Calculated minimum direct gaps of crystals of three elements

The table lists the minimum direct gaps of 15 crystals of three elements, calculated with B3LYP in PySCF. These calculations start from structures relaxed with another method, PBEsol. Unlike the other columns, the mean atomic mass comes directly from the formula, not from the calculations.

| crystal | structure | minimum direct gap (eV) | mean atomic mass (u) |
|---|---|---|---|
| Ga2InAs3 | P3m1 | 0.81 | 79.8 |
| In2AsP | P-4m2 | 1.09 | 83.9 |
| AlIn3As4 | I-42m | 1.21 | 83.9 |
| CdHgS2 | P-4m2 | 1.43 | 94.3 |
| CaZn2As2 | P-3m1 | 1.52 | 64.1 |
| GaInN2 | P-4m2 | 1.70 | 53.1 |
| ScAgSe2 | P-3m1 | 2.22 | 77.7 |
| AlIn3P4 | I-42m | 2.38 | 61.9 |
| ZrCoBi | half-Heusler | 2.86 | 119.7 |
| Al2AsP | P-4m2 | 2.93 | 40.0 |
| GaAlP2 | P-4m2 | 3.09 | 39.7 |
| Al3InP4 | P-43m | 3.15 | 40.0 |
| ScNbO4 | P-4m2 | 3.80 | 33.6 |
| SnPbO3 | P4mm | 3.89 | 74.8 |
| NbGaO4 | P-4m2 | 3.95 | 37.8 |

The largest minimum direct gap in the table belongs to NbGaO4 (3.95 eV), the smallest to Ga2InAs3 (0.81 eV). The mean atomic mass generally runs against the minimum direct gap: a larger minimum direct gap mostly comes with a lower mean atomic mass. Compare ZrCoBi and Ga2InAs3: the minimum direct gap is 2.86 eV for ZrCoBi and 0.81 eV for Ga2InAs3, yet the mean atomic mass of ZrCoBi, 119.7 u, is higher than that of Ga2InAs3, 79.8 u. Almost the same minimum direct gap (3.89 eV for SnPbO3, 3.95 eV for NbGaO4) goes with a clearly different mean atomic mass (74.8 u against 37.8 u).